Below are 10 films with (001) faces that contain chlorine with their minimum direct gap, electron affinity and surface energy. All values were calculated in VASP 6.6.1 at the r2SCAN level.

| crystal | crystal structure | film | minimum direct gap (eV) | electron affinity (eV) | surface energy (J/m²) |
|---|---|---|---|---|---|
| CsClO4(001) | F-43m | 16.2 Å | 6.28 | 1.16 | 0.1 |
| AgCl(001) | rock salt | 5.5 Å | 2.74 | 4.13 | 0.2 |
| InCl(001) | Cmcm | 6.7 Å | 2.41 | 3.08 | 0.2 |
| TlCl(001) | rock salt | 12.7 Å | 3.44 | 2.32 | 0.1 |
| CsAgCl2(001) | Cmcm | 5.5 Å | 3.42 | 2.24 | 0.2 |
| CdCl2(001) | Pnnm | 9.7 Å | 3.12 | 4.60 | 0.4 |
| BaCl2(001) | Pnma | 4.7 Å | 6.50 | 1.76 | 0.2 |
| CaCl2(001) | Pnnm | 8.2 Å | 5.89 | 1.58 | 0.4 |
| CsCl(001) | rock salt | 14.2 Å | 5.36 | 0.71 | 0.1 |
| NaCl(001) | rock salt | 5.6 Å | 5.99 | 1.20 | 0.2 |

The largest electron affinity in the table is that of CdCl2(001) (4.60 eV), the smallest that of CsCl(001) (0.71 eV). In crystals whose minimum direct gap is larger, the electron affinity is mostly smaller. The trend fails for BaCl2(001) and CsCl(001). Although the minimum direct gap of BaCl2(001) is larger (6.50 eV, against 5.36 eV), its electron affinity is larger, at 1.76 eV against 0.71 eV. Taking only the 3 crystals that contain caesium gives a mean electron affinity of 1.37 eV. All other entries give 2.67 eV.